In this example we look at 10 crystals of space group Cm. For each of them the table gives the volume per atom, density and band gap, all calculated with r2SCAN using VASP.

| crystal | volume per atom (Å³) | density (g/cm³) | band gap (eV) |
|---|---|---|---|
| In3SbAs2 | 30.7 | 5.553 | 0.00 |
| Al2InBi2As | 30.6 | 5.993 | 0.00 |
| ZnCd2Hg3Te3S3 | 29.4 | 6.458 | 0.00 |
| Al3Sb2As | 27.2 | 4.064 | 1.20 |
| Si2Sn | 24.7 | 3.916 | 0.38 |
| Mg3CdS4 | 23.3 | 2.796 | 3.21 |
| Al6SbAs2P3 | 22.6 | 3.223 | 1.02 |
| Al3AsP2 | 21.2 | 2.837 | 2.16 |
| TaSi2Ge2C | 17.1 | 6.365 | 0.00 |
| YScB2N4 | 12.2 | 3.587 | 0.96 |

As a rule of thumb for this table, a larger band gap mostly comes with a lower density, even if not every pair of crystals follows it. We should not expect the rule to hold for every pair. For Al3Sb2As and YScB2N4, the band gap values are 1.20 eV and 0.96 eV, so Al3Sb2As has the larger one, but the density values are 4.064 g/cm³ and 3.587 g/cm³, and the density of Al3Sb2As is higher. Reading down the column, we find that the density is highest for ZnCd2Hg3Te3S3, at 6.458 g/cm³, and lowest for Mg3CdS4, at 2.796 g/cm³.